## Fermi velocity, formation energy and density of states near the Fermi level across crystals of two elements

These are calculated values, not measured ones: Fermi velocity, formation energy and density of states near the Fermi level for 14 crystals of two elements, computed with revPBE using VASP.

```
crystal           mean Fermi velocity (×10⁵ m/s)  formation energy (eV/atom)  DOS within 0.2 eV of the Fermi level (states/eV per atom)
AgRu (WC type)                               3.8                        0.57                                                        1.1
CoAg (WC type)                               3.7                        0.43                                                        0.9
AgIr (WC type)                               3.0                        0.38                                                        1.2
SiGe (NiAs type)                            11.4                        0.37                                                        0.4
Ni3Pd (Fm-3m)                                2.4                        0.11                                                        1.6
Ni3Pt (Fm-3m)                                2.3                        0.03                                                        1.6
WB2 (P6/mmm)                                 7.1                       -0.07                                                        0.5
Ni3Sb (Fm-3m)                                4.9                       -0.10                                                        0.7
Ni3Sn (Fm-3m)                                4.5                       -0.13                                                        0.7
MgB2 (P6/mmm)                                8.3                       -0.13                                                        0.2
RuSi2 (fluorite)                             5.4                       -0.22                                                        0.8
NbGe2 (I4/mmm)                               6.8                       -0.25                                                        0.3
CoSi2 (fluorite)                             7.3                       -0.44                                                        0.4
ScPt (CsCl type)                             7.5                       -1.20                                                        0.6
```

Of these crystals, 4 contain nickel. Their mean density of states near the Fermi level is 1.1 states/eV per atom, while the others have a mean of 0.6 states/eV per atom. There is a tendency for the Fermi velocity to be lower where the density of states near the Fermi level is higher. ScPt and NbGe2 go against this: the density of states near the Fermi level of ScPt is higher (0.6 states/eV per atom against 0.3 states/eV per atom), yet its Fermi velocity is higher (7.5 ×10⁵ m/s against 6.8 ×10⁵ m/s).